## Results for crystals that contain aluminium: minimum direct gaps

We calculated the minimum direct gaps of 7 crystals that contain aluminium with HSE06 in Quantum ESPRESSO. The table reports the results. Before these calculations, the structures were relaxed with r2SCAN. The formula alone fixes the mean atomic mass listed in the table. Calculations of this kind do not show whether all of these crystals can be made. Some of them exist only on paper.

```
crystal             minimum direct gap (eV)  mean atomic mass (u)
LiHfAlPd (F-43m)                       1.61                 79.71
LiHf2AlO6 (P4/mmm)                     1.51                 48.69
AlAgPt2F12 (P-1)                       2.89                 47.06
Al2CuAgO4 (P-6m2)                      3.58                 36.17
LaScAl2O6 (P-3m1)                      5.27                 33.38
Al2O3 (R3m)                            6.10                 20.39
AlPO4 (I-4)                            7.59                 20.33
```

Of all crystals in the table, AlPO4 has the largest minimum direct gap, at 7.59 eV. The smallest minimum direct gap belongs to LiHf2AlO6, at 1.51 eV. Where the mean atomic mass is higher, the minimum direct gap is usually smaller. The tendency does not hold for LiHfAlPd and LiHf2AlO6. Although the mean atomic mass is higher for LiHfAlPd, at 79.71 u compared with 48.69 u, its minimum direct gap of 1.61 eV is larger than the 1.51 eV of LiHf2AlO6.